For this exercise I calculated the mean nearest-neighbour distance, surface energy and work function of 11 films with (0001) faces with r2SCAN, running VASP, and collected the results in the table below.

```
crystal       crystal structure    film  mean nearest-neighbour distance (Å)  surface energy (J/m²)  work function (eV)
WSn2(0001)               P6_222  15.0 Å                                 2.79                   0.96               4.149
Ir3W(0001)             P6_3/mmc   4.4 Å                                 2.56                   2.67               5.263
WSi2(0001)               P6_222   6.6 Å                                 2.51                   2.10               4.282
BaSn3(0001)            P6_3/mmc   8.1 Å                                 3.19                   0.50               3.633
LuAl3(0001)            P6_3/mmc   4.6 Å                                 2.72                   1.28               3.572
MoSi2(0001)              P6_222   4.4 Å                                 2.50                   2.16               4.173
CrSi2(0001)              P6_222   6.3 Å                                 2.40                   2.01               4.188
In3Ag2(0001)              P-3m1  17.5 Å                                 2.85                   0.42               4.366
Cu3Sn(0001)            P6_3/mmc   4.2 Å                                 2.59                   1.05               4.439
B(0001)                    R-3m   8.3 Å                                 1.71                   3.76               4.917
GaP(0001)                  R-3m  19.1 Å                                 2.30                   1.74               4.789
```

Of all entries, BaSn3(0001) has the largest mean nearest-neighbour distance, at 3.19 Å, and B(0001) the smallest, at 1.71 Å. I see a tendency for surface energy and mean nearest-neighbour distance to move in opposite directions, with some exceptions. There are exceptions, such as Ir3W(0001) and GaP(0001): Ir3W(0001) has the higher surface energy (2.67 J/m² against 1.74 J/m²), yet its mean nearest-neighbour distance is larger (2.56 Å against 2.30 Å).